## Computed minimum direct gaps for selected crystals of two elements

The values in the table were not taken from experiment but calculated with PBE+D3(BJ) in VASP 6.6.1: they gave the minimum direct gaps of 8 crystals of two elements. Before these calculations, the crystal structures had been relaxed with r2SCAN. The mean atomic mass needed no calculation of the kind described above, since it followed from the formula alone.

```json
[
  {"crystal": "SiO2", "structure": "P6_3/mmc", "mean atomic mass (u)": 20.03, "minimum direct gap (eV)": 5.46},
  {"crystal": "SiO2", "structure": "I4/mmm", "mean atomic mass (u)": 20.03, "minimum direct gap (eV)": 5.46},
  {"crystal": "AlP", "structure": "zinc blende", "mean atomic mass (u)": 28.98, "minimum direct gap (eV)": 3.21},
  {"crystal": "In2O3", "structure": "R-3c", "mean atomic mass (u)": 55.53, "minimum direct gap (eV)": 1.23},
  {"crystal": "GaAs", "structure": "wurtzite", "mean atomic mass (u)": 72.32, "minimum direct gap (eV)": 0.47},
  {"crystal": "NaSb", "structure": "P2_1/c", "mean atomic mass (u)": 72.38, "minimum direct gap (eV)": 0.61},
  {"crystal": "YbS", "structure": "rock salt", "mean atomic mass (u)": 102.56, "minimum direct gap (eV)": 2.74},
  {"crystal": "Ba3Sn2", "structure": "P4_32_12", "mean atomic mass (u)": 129.88, "minimum direct gap (eV)": 0.62}
]
```

For NaSb and Ba3Sn2, the minimum direct gap hardly differed (0.61 eV against 0.62 eV), yet the mean atomic mass was 72.38 u for the first and 129.88 u for the second. The table showed a tendency for the mean atomic mass to be lower in crystals whose minimum direct gap was larger. One exception was YbS. Its minimum direct gap of 2.74 eV was larger than the 0.47 eV of GaAs, but its mean atomic mass of 102.56 u was higher than the 72.32 u of GaAs. The 3 crystals that contain oxygen had a mean minimum direct gap of 4.05 eV, against 1.53 eV for the rest.